### Table of Debye temperature and heat capacity at 300 K for crystals of three elements

We calculated the Debye temperature and heat capacity at 300 K of 13 crystals of three elements. The method was PET-OMAD-S, and the program was UPET.

```
crystal,elastic Debye temperature (K),isobaric heat capacity at 300 K (J/(K·mol of atoms))
AlGaO3 (R3c),765,17.8
Ta2VB6 (R-3m),723,16.4
TiZnO3 (R-3),496,19.7
AlGa2P3 (I-4m2),428,21.6
HfRuSi (Pnma),377,22.9
YNiSb (half-Heusler),341,24.2
Ta2PbO6 (P-31m),304,19.6
Sr3BiN (Pm-3m),293,24.3
LiIn2Rh (Heusler),276,23.8
MgZn3Se4 (Cm),251,23.6
Sr4Te3Se (Pm-3m),218,25.3
BaAuAs (P6_3/mmc),212,25.0
GaIn2Sb3 (I-4m2),206,24.2
```

AlGaO3 has the highest Debye temperature in the table, 765 K. GaIn2Sb3 has the lowest, 206 K. As a rule, the heat capacity at 300 K is lower where the Debye temperature is higher. The rule does not always hold. Compare YNiSb and MgZn3Se4: Debye temperature 341 K and 251 K, heat capacity at 300 K 24.2 J/(K·mol of atoms) and 23.6 J/(K·mol of atoms). Here the crystal with the higher Debye temperature has the higher heat capacity at 300 K, against the trend.